This table gathers calculated values of the Young's modulus, elastic constant C33, mean nearest-neighbour distance and elastic constant C11 for 19 crystals that contain silicon. All of them come from PBE calculations run in VASP 6.6.1.

```
crystal    structure  Young's modulus (GPa)  C33 (GPa)  mean nearest-neighbour distance (Å)  C11 (GPa)
SiO2          P3_221                     87         88                                1.625       81.9
SiGeSn2         P3m1                     56        102                                2.614       68.6
SiGe3          P-4m2                    124        117                                2.446      140.7
SrZnSi3         I4mm                     83        127                                2.668       97.5
Si6GeSn        P-42m                    128        128                                2.422      129.2
SiSn           P-6m2                     90        129                                2.503      111.5
Si7Sn          I-42m                    133        134                                2.396      134.9
ZnCo3Si5        P3m1                    108        186                                2.314      206.1
Rb2PtSi2       P-3m1                     22        193                                2.730       17.5
Si5C            P3m1                    155        258                                2.139      164.0
Mg2SiGeO6         R3                    263        305                                1.867      375.1
Co3PdSi4          R3                    219        329                                2.349      312.0
HfSiN2        P4/mmm                    177        370                                2.230      344.2
Nb2SiN        P4/mmm                    244        384                                2.397      313.2
Co3IrSi4          R3                    254        392                                2.345      348.1
CoRuSi2       P4/mmm                    214        408                                2.457      360.7
Fe3RuSi4          R3                    316        419                                2.303      383.4
HfSi5N8         R-3m                    444        484                                1.852      536.9
SiC           P6_3mc                    432        533                                1.894      487.2
```

Of the crystals in the table, SiC has the highest elastic constant C33, at 533 GPa, and SiO2 the lowest elastic constant C33, at 88 GPa. For most pairs of crystals in the table, the one whose elastic constant C33 is higher also has the higher elastic constant C11. One exception is Rb2PtSi2 compared with SiGe3. Although the elastic constant C33 of Rb2PtSi2 is higher, at 193 GPa against 117 GPa, its elastic constant C11 of 17.5 GPa is lower than the 140.7 GPa of SiGe3. Likewise, Nb2SiN has a higher elastic constant C33 than Mg2SiGeO6 (384 GPa against 305 GPa), and still the elastic constant C11 of Nb2SiN is lower, with 313.2 GPa compared with 375.1 GPa.